## Films that contain niobium: work function and density of states near the Fermi level

Each row of the table is one of 10 films that contain niobium, and the columns give the work function and density of states near the Fermi level. These numbers were not measured but calculated, with PBEsol in SIESTA 5.4.2. Before these calculations, the crystal structures had been relaxed with r2SCAN.

```
crystal          crystal structure    film  work function (eV)  DOS within 0.2 eV of the Fermi level (states/eV per atom)
TaNb4Mo5(110)               P4/mmm   4.5 Å                4.16                                                      1.429
Nb2Mo3(110)                 I4/mmm   6.7 Å                4.33                                                      1.124
TiNb2Mo3(110)               P4/mmm   9.0 Å                4.23                                                      1.047
Nb2Al3Ni(10-10)           P6_3/mmc   4.4 Å                3.88                                                      0.912
Nb2PC(11-20)              P6_3/mmc   4.9 Å                4.12                                                      0.544
NbNi3(100)                    Pmmn   6.3 Å                4.60                                                      0.492
Ti2NbN3(001)                I4/mmm  12.8 Å                3.15                                                      0.472
HfTiNbN3(11-20)               P3m1   9.3 Å                2.87                                                      0.461
TiNbC2(11-20)                 R-3m   9.3 Å                3.63                                                      0.372
NbB2(10-11)                 P6/mmm   4.2 Å                4.55                                                      0.281
```

Of all the crystals in the table, NbNi3(100) has the largest work function, at 4.60 eV, and HfTiNbN3(11-20) has the smallest work function, at 2.87 eV. In this table, the density of states near the Fermi level and the work function do not seem to be related in any clear way. It helps to compare groups. Among the 4 crystals that contain titanium, the work function averages 3.47 eV, whereas the remaining crystals average 4.27 eV.